Crystals of two elements: refractive index at 193 nm, refractive index at 589 nm, onset of strong absorption and extinction coefficient at 193 nm

Here we give the refractive index at 193 nm, refractive index at 589 nm, onset of strong absorption and extinction coefficient at 193 nm of 12 crystals of two elements. The values come from r2SCAN (shifted to the HSE06 gap) calculations in VASP 6.6.1.

```
crystal	structure	refractive index at 193 nm	refractive index at 589 nm	onset of absorption above 10 per μm (eV)	extinction coefficient at 193 nm
WSi2	P6_222	2.78	5.852	1.5	3.8
MoSi2	P6_222	3.09	6.087	1.7	3.8
AlAs	wurtzite	1.73	3.097	3.6	3.0
In3Os	P4_2/mnm	1.21	4.396	1.5	2.8
Al4C3	R-3m	2.92	2.725	4.2	2.3
InTe	I4/mcm	1.13	4.445	2.0	2.2
PbSe2	Pbcn	1.07	3.239	1.1	2.2
Ga4C3	R-3m	2.54	3.291	3.2	2.1
CdS	rock salt	1.64	2.876	3.4	1.9
TiO2	Pbca	1.87	2.459	4.4	1.8
In2O3	R-3c	2.17	2.032	3.9	0.5
AlN	wurtzite	2.49	2.011	6.7	0.1
```

The extinction coefficient at 193 nm and the refractive index at 589 nm tend to rise together. A higher extinction coefficient at 193 nm usually comes with a higher refractive index at 589 nm. InTe and AlAs are a counterexample. With 3.0 against 2.2, AlAs has the higher extinction coefficient at 193 nm. But its refractive index at 589 nm is lower: 3.097, against 4.445 for InTe.